Results for crystals of space group P6_3/mmc that contain tin: formation energies

For 12 crystals of space group P6_3/mmc that contain tin, I calculated the formation energies with PBE, using CP2K. The values are collected below. For clarity, the mean atomic mass is derived from the formula and is not a calculated result.

```
crystal   formation energy (eV/atom)  mean atomic mass (u)
BaSnO3                        -1.875                 60.81
SnO2                          -0.971                 50.24
TaSnS2                        -0.900                 90.94
La2Sn                         -0.581                132.18
LaNiSnH2                      -0.546                 63.67
LiPt2Sn                       -0.404                128.95
Li9Sn4                        -0.369                 41.33
Ti3Sn                         -0.261                 65.58
NaAgSn                        -0.129                 83.19
NaZnSn                        -0.096                 69.03
Cu3Sn                          0.067                 77.34
AlSn                           0.308                 72.85
```

The highest formation energy in the table belongs to AlSn (0.308 eV/atom), and the lowest to BaSnO3 (-1.875 eV/atom). The formation energy and the mean atomic mass vary largely independently of each other in these data.